The table below lists the substitution energy, change in volume per atom and density of states near the Fermi level of 7 point defects in crystals that contain platinum, which we calculate with r2SCAN in the unnamed plane-wave code.

```
crystal    crystal structure                      defect  substitution energy (eV)  change in volume (%)  DOS within 0.4 eV of the Fermi level (states/eV per atom)
Pt                       fcc  Pd-doped, cell of 27 atoms                     −0.13                −0.122                                                       1.45
InPt7                  Fm-3m  Pb-doped, cell of 32 atoms                      1.38                 0.804                                                       0.98
Al2NiPt               I4/mmm  Pd-doped, cell of 32 atoms                      0.45                −0.176                                                       0.39
PtSn2               fluorite  Al-doped, cell of 24 atoms                     −0.76                −1.929                                                       0.31
Zn3Al2Pt3                 Pm  Pb-doped, cell of 32 atoms                      2.89                 4.504                                                       0.28
PtSi                    Pnma  Pd-doped, cell of 32 atoms                      0.27                −0.110                                                       0.24
PtIrSi2               P2_1/m  Sb-doped, cell of 32 atoms                      1.70                 2.139                                                       0.16
```

Pb-doped Zn3Al2Pt3 has the highest substitution energy in the table, 2.89 eV, and Al-doped PtSn2 has the lowest, −0.76 eV. The table shows a general tendency for the substitution energy to increase along with the change in volume per atom, although not in every case. The tendency does not hold for Pd-doped Pt and Pd-doped Al2NiPt. With −0.122 % against −0.176 %, Pd-doped Pt has the larger change in volume per atom, yet its substitution energy is lower: −0.13 eV against 0.45 eV. Only neutral defects appear, and the reference for exchanged atoms is the pure elements.